We calculated the minimum direct gaps of 11 crystals of four elements. The calculations used PBE0 and were run in VASP 6.6.1. These calculations start from structures relaxed with a different method, PBEsol. The mean atomic mass comes from the formula, not from the calculations.

```json
[
  {"crystal": "YScSi2O7", "structure": "C2", "mean atomic mass (u)": 27.5, "minimum direct gap (eV)": 7.57},
  {"crystal": "ScAl2InO6", "structure": "R3", "mean atomic mass (u)": 31.0, "minimum direct gap (eV)": 6.27},
  {"crystal": "Sr2NbInO6", "structure": "Fm-3m", "mean atomic mass (u)": 47.9, "minimum direct gap (eV)": 6.10},
  {"crystal": "ScZnInO4", "structure": "R3m", "mean atomic mass (u)": 41.3, "minimum direct gap (eV)": 4.23},
  {"crystal": "MgZn3Se2S2", "structure": "R3m", "mean atomic mass (u)": 55.3, "minimum direct gap (eV)": 3.46},
  {"crystal": "ZrTiSn2O6", "structure": "P4/mmm", "mean atomic mass (u)": 47.3, "minimum direct gap (eV)": 2.90},
  {"crystal": "ScAl2InN4", "structure": "P4mm", "mean atomic mass (u)": 33.7, "minimum direct gap (eV)": 2.61},
  {"crystal": "YSc2InN4", "structure": "I-4m2", "mean atomic mass (u)": 43.7, "minimum direct gap (eV)": 2.52},
  {"crystal": "AlIn2SbP2", "structure": "Imm2", "mean atomic mass (u)": 73.4, "minimum direct gap (eV)": 1.78},
  {"crystal": "Al3GaSb2As2", "structure": "R3m", "mean atomic mass (u)": 68.0, "minimum direct gap (eV)": 1.20},
  {"crystal": "Ga3SbAsP", "structure": "P3m1", "mean atomic mass (u)": 72.8, "minimum direct gap (eV)": 1.11}
]
```

The minimum direct gap ranges from 1.11 eV for Ga3SbAsP to 7.57 eV for YScSi2O7. The mean atomic mass and the minimum direct gap tend to move in opposite directions. A higher mean atomic mass usually comes with a smaller minimum direct gap. Compare Sr2NbInO6 with ScAl2InN4. The mean atomic mass is 47.9 u for Sr2NbInO6 and 33.7 u for ScAl2InN4. The minimum direct gap is 6.10 eV for Sr2NbInO6 and 2.61 eV for ScAl2InN4, so it is larger for the crystal with the higher mean atomic mass.